## A table of minimum direct gap and volume per atom for crystals that contain phosphorus

Here we look at 9 crystals that contain phosphorus. For each one, the table gives the minimum direct gap and volume per atom as calculated with optB88-vdW using CP2K 2026.2.

\begin{tabular}{lrr}
\hline
crystal & minimum direct gap (eV) & volume per atom (Å³) \\
\hline
SiPbP2 (P3m1) & 0.54 & 27.20 \\
SnPS3 (C2/m) & 1.22 & 25.88 \\
ScPS4 (I-4) & 1.60 & 23.26 \\
NaAg2PS4 (I-42m) & 1.82 & 22.93 \\
Al3As2P (I-4m2) & 2.03 & 22.60 \\
LiAg2PS4 (I-42m) & 1.54 & 21.66 \\
Na3PS4 (I-43m) & 2.08 & 21.20 \\
GaAlP2 (I-42d) & 1.81 & 20.91 \\
B6P (R-3m) & 2.66 & 8.75 \\
\hline
\end{tabular}

Among these crystals, B6P has the largest minimum direct gap (2.66 eV). The smallest value, 0.54 eV, is found for SiPbP2. As a general pattern, the minimum direct gap tends to be smaller where the volume per atom is larger. Some crystals may not follow it. Exceptions do occur, such as NaAg2PS4 compared with LiAg2PS4. With 22.93 Å³ against 21.66 Å³, NaAg2PS4 has the larger volume per atom, but its minimum direct gap (1.82 eV) is larger than that of LiAg2PS4 (1.54 eV). Another counterexample comes from Al3As2P and GaAlP2. If you look at the volume per atom, Al3As2P has the larger value (22.60 Å³ against 20.91 Å³). Now look at the minimum direct gap. Here Al3As2P has 2.03 eV and GaAlP2 has 1.81 eV, so the minimum direct gap of Al3As2P is larger than that of GaAlP2.